A look at the elastic constant C12, mean nearest-neighbour distance and Young's modulus of crystals of three elements

What follows is a table of elastic constant C12, mean nearest-neighbour distance and Young's modulus for 7 crystals of three elements, all of it calculated with r2SCAN in VASP.

```
crystal         structure  C12 (GPa)  mean nearest-neighbour distance (Å)  Young's modulus (GPa)
SrCu2S2            I4/mmm         22                               2.5413                     71
AlAgTe2             I-42d         39                               2.6746                     47
SrSiO3   cubic perovskite        167                               1.9829                    397
ScInO3   cubic perovskite         78                               2.1776                    124
CuInS2              P-4m2         38                               2.3570                     74
AgGaS2              I-42d         60                               2.3532                     56
RbCdBr3  cubic perovskite         17                               2.9826                     34
```

RbCdBr3 has the largest mean nearest-neighbour distance here (2.9826 Å), while SrSiO3 sits at the other end with 1.9829 Å. The mean nearest-neighbour distance and the elastic constant C12 largely move against each other: the larger the one, the lower the other, as a rule. AlAgTe2 and SrCu2S2 break the pattern. With 2.6746 Å, AlAgTe2 has the larger mean nearest-neighbour distance (against 2.5413 Å for SrCu2S2), while its elastic constant C12 of 39 GPa is higher than the 22 GPa of SrCu2S2.